**Effective electron mass, density, formation energy and minimum direct gap of crystals that contain hafnium**

Below are the effective electron mass, density, formation energy and minimum direct gap of 10 crystals that contain hafnium. The values come from MS2 calculations done in VASP, not from measurement.

| crystal | structure | electron mass (mₑ) | density (g/cm³) | formation energy (eV/atom) | minimum direct gap (eV) |
|---|---|---|---|---|---|
| BaSrHf2O6 | P4/mmm | 0.472 | 8.00 | -3.5581 | 4.180 |
| Mg4HfTiS8 | P222_1 | 1.199 | 3.33 | -1.5288 | 1.419 |
| MgHfO3 | P4mm | 0.404 | 6.18 | -3.0124 | 2.689 |
| Sr2HfPbO6 | C2/m | 0.390 | 7.69 | -2.7321 | 2.484 |
| Mg4HfTiSe8 | P222_1 | 1.049 | 4.72 | -1.2704 | 0.974 |
| Hf2SiPbO8 | P2 | 0.674 | 8.88 | -2.7039 | 2.390 |
| Sr2HfTiO6 | C2/m | 0.737 | 6.47 | -3.4558 | 3.033 |
| HfO2 | fluorite | 0.818 | 11.03 | -3.6490 | 3.999 |
| Sr2ZrHfO6 | C2/m | 0.604 | 6.53 | -3.5274 | 4.161 |
| SrCaHf2O6 | P4/mmm | 0.482 | 7.08 | -3.4746 | 4.343 |

Of all entries, Mg4HfTiSe8 has the highest formation energy (-1.2704 eV/atom), while HfO2 has the lowest (-3.6490 eV/atom). In most cases, the crystal with the higher formation energy has the smaller minimum direct gap. Compare SrCaHf2O6 and HfO2: SrCaHf2O6 has a higher formation energy, -3.4746 eV/atom against -3.6490 eV/atom, and still its minimum direct gap of 4.343 eV is larger than the 3.999 eV of HfO2. The mean formation energy is -1.9372 eV/atom among the 3 crystals that contain magnesium and -3.3001 eV/atom among all others.